**Calculated formation energy and volume per atom of crystals that contain thallium**

What follows is a table of formation energy and volume per atom for 9 crystals that contain thallium, computed with GPAW 26.7.0 at the PBE level. Unlike the other columns, the mean atomic mass is not calculated in these runs. It is derived from the formula alone.

| crystal | structure | formation energy (eV/atom) | mean atomic mass (u) | volume per atom (Å³) |
|---|---|---|---|---|
| AlTlAsP | Pmm2 | -0.18 | 84 | 25.69 |
| LiZn2Tl | I4/mmm | -0.02 | 86 | 18.57 |
| Li3TlTe3 | Pm-3m | -0.50 | 87 | 31.11 |
| Na2Tl2PBr | P4mm | -0.45 | 94 | 30.22 |
| Be3TlBi2P | P-6m2 | 0.15 | 97 | 22.48 |
| InTlGeI3Cl3 | R3m | -0.67 | 98 | 36.62 |
| ZnTl2I4 | P2_1 | -0.77 | 140 | 43.15 |
| Tl5AgSe3 | P-62m | -0.21 | 152 | 32.32 |
| InTl | R-3m | 0.02 | 160 | 28.89 |

In general, the volume per atom runs against the formation energy: where the formation energy is higher, the volume per atom is usually smaller. One departure from this trend is Be3TlBi2P: its formation energy of 0.15 eV/atom is higher than that of LiZn2Tl (-0.02 eV/atom), yet its volume per atom, 22.48 Å³, is larger than the 18.57 Å³ of LiZn2Tl.